Calculated bulk moduli of crystals of two elements

The table lists the bulk moduli of 11 crystals of two elements, calculated with LDA in the unnamed plane-wave code. The column of mean atomic mass comes from the chemical formula alone.

| crystal | structure | bulk modulus (GPa) | mean atomic mass (u) |
|---|---|---|---|
| BC5 | I-4m2 | 407 | 11.81 |
| TaCo3 | P6_3/mmc | 296 | 89.44 |
| HoPt2 | Fd-3m | 187 | 185.03 |
| YB6 | CaB6 type | 186 | 21.97 |
| TbN | rock salt | 181 | 86.47 |
| Au5Sn | R32 | 162 | 183.93 |
| MgB2 | AlB2 type | 155 | 15.31 |
| Zn8Cu5 | I-43m | 144 | 64.67 |
| ZnSe | F-43m | 72 | 72.18 |
| MgSe | F-43m | 51 | 51.64 |
| Mg2Sn | P6_3/mmc | 50 | 55.77 |

Sorting by the mean atomic mass gives no recognizable order in the bulk modulus. Of the listed crystals, 3 contain magnesium. Their mean bulk modulus is 85 GPa, against 204 GPa for the remainder.